### Selected crystals of space group Pmmm that contain copper: calculated lattice parameter b and volume per atom

The 16 crystals of space group Pmmm that contain copper below are listed with their lattice parameter b and volume per atom, computed by EAM in LAMMPS. Mean atomic masses are derived from the formulas, not from the calculations.

| crystal | b (Å) | volume per atom (Å³) | mean atomic mass (u) |
|---|---|---|---|
| Al2Cu | 3.534 | 13.810 | 39.2 |
| Fe2CoCu | 3.611 | 11.707 | 58.5 |
| Fe2Ni5Cu | 3.555 | 11.233 | 58.6 |
| CoNi2Cu3 | 3.565 | 11.409 | 61.2 |
| NiCu3 | 3.661 | 11.716 | 62.3 |
| CoCu7 | 3.611 | 11.735 | 63.0 |
| Cu3Pd | 3.607 | 12.721 | 74.3 |
| CoNiCuPt | 3.561 | 11.710 | 94.1 |
| Co2CuPt | 3.605 | 11.920 | 94.1 |
| CoCu2Pt | 3.641 | 11.895 | 95.3 |
| CuPd3 | 3.809 | 14.130 | 95.7 |
| NiCu8Pt3 | 3.639 | 11.764 | 96.0 |
| NiCuAgPt | 4.369 | 13.446 | 106.3 |
| Fe2Ni2CuPt3 | 3.755 | 12.224 | 109.7 |
| FeCuPt2 | 3.748 | 12.834 | 127.4 |
| CoCuPt2 | 3.634 | 12.840 | 128.2 |

Crystals with a larger lattice parameter b tend to have a higher mean atomic mass. Counter to this, CuPd3 combines a larger lattice parameter b than CoCuPt2 (3.809 Å against 3.634 Å) with a lower mean atomic mass (95.7 u against 128.2 u). Fe2CoCu and CoNiCuPt also depart from the tendency. Fe2CoCu has the larger lattice parameter b (3.611 Å against 3.561 Å), but its mean atomic mass, 58.5 u, is lower than that of CoNiCuPt, 94.1 u. CoCu7 (lattice parameter b 3.611 Å) and CoCuPt2 (lattice parameter b 3.634 Å) are nearly equal in lattice parameter b but not in mean atomic mass, which is 63.0 u for CoCu7 and 128.2 u for CoCuPt2.